### Values of electron affinity, band gap and mean nearest-neighbour distance for films that contain indium

Below are 15 films that contain indium with their electron affinity, band gap and mean nearest-neighbour distance. All values were calculated with LDA using CP2K.

```
crystal          crystal structure   film  electron affinity (eV)  band gap (eV)  mean nearest-neighbour distance (Å)
InN(10-10)                wurtzite  9.1 Å                   5.124            0.3                                 2.08
InAgSe2(11-20)                P3m1  6.4 Å                   4.761            0.7                                 2.54
GaIn2P3(010)                  Imm2  6.1 Å                   4.741            0.5                                 2.43
In2SbAs(110)                 I-42d  6.7 Å                   4.694            0.1                                 2.66
GaInP2(11-20)                  R3m  4.0 Å                   4.503            0.6                                 2.28
AlGaInN3(100)                 P2_1  9.8 Å                   4.282            1.4                                 1.89
AlIn2SbP2(010)                Imm2  8.6 Å                   4.239            0.6                                 2.50
Al2InSbAs2(100)               Imm2  8.4 Å                   4.208            0.8                                 2.49
GaInSbP(11-20)                P3m1  4.2 Å                   4.075            1.3                                 2.41
InTlSe2(101)                I4/mcm  7.6 Å                   3.904            1.1                                 2.67
InBi(110)              zinc blende  4.7 Å                   3.857            0.8                                 2.84
GaInSbN(11-20)                 R3m  3.9 Å                   3.781            1.5                                 2.08
AlInAs2(11-20)                P3m1  4.1 Å                   3.757            1.9                                 2.43
In2IBr(010)                   Amm2  4.6 Å                   3.645            1.8                                 2.99
Sc2InN3(010)                  Immm  9.1 Å                   3.323            1.1                                 2.19
```

The largest band gap in the table belongs to AlInAs2(11-20), at 1.9 eV, and the smallest band gap belongs to In2SbAs(110), at 0.1 eV. There is a general tendency here: the electron affinity is mostly smaller where the band gap is larger. AlGaInN3(100) doesn't follow this tendency: its band gap is larger than that of InBi(110) (1.4 eV against 0.8 eV), yet its electron affinity is larger (4.282 eV against 3.857 eV).